Given: the density and mean nearest-neighbour distance of 11 crystals that contain oxygen, as calculated with PBEsol in VASP. Unlike the other columns, the mean atomic mass comes from the formula, not from the calculations.

| crystal | structure | density (g/cm³) | mean atomic mass (u) | mean nearest-neighbour distance (Å) |
|---|---|---|---|---|
| BaGa2Si2O8 | P-3 | 3.9 | 35.46 | 1.737 |
| Ca2GeO4 | I4/mmm | 4.4 | 30.97 | 1.982 |
| KNa5Au2O2 | I4/mmm | 4.7 | 58.00 | 2.503 |
| MgZnO2 | Fd-3m | 5.3 | 30.42 | 2.111 |
| Li4NiRu3O8 | R-3m | 6.0 | 32.35 | 2.059 |
| SrCaW2O8 | I-4 | 6.3 | 51.95 | 1.915 |
| MoPbSeO3 | Amm2 | 6.6 | 71.69 | 2.086 |
| SiPbO4 | I-4m2 | 6.8 | 49.88 | 1.850 |
| Ba2LaNbCu2O8 | P4/mmm | 6.8 | 54.40 | 2.135 |
| TiPbSeO2 | P4mm | 7.0 | 73.21 | 2.165 |
| LaTaO4 | P2/c | 7.8 | 63.98 | 2.006 |

The density ranges from 3.9 g/cm³ for BaGa2Si2O8 to 7.8 g/cm³ for LaTaO4. Where the mean atomic mass is higher, the density tends to be higher as well.

BaGa2Si2O8 breaks this tendency: its mean atomic mass is higher than that of MgZnO2 (35.46 u against 30.42 u), yet its density is lower (3.9 g/cm³ against 5.3 g/cm³). Although BaGa2Si2O8 has heavier atoms than MgZnO2, its volume per atom is 15.2 Å³ against 9.5 Å³. As density is mean atomic mass over volume per atom, this makes BaGa2Si2O8 the less dense. Those that contain lead, 3 in all, average 6.8 g/cm³ in density. The remaining crystals average 5.7 g/cm³.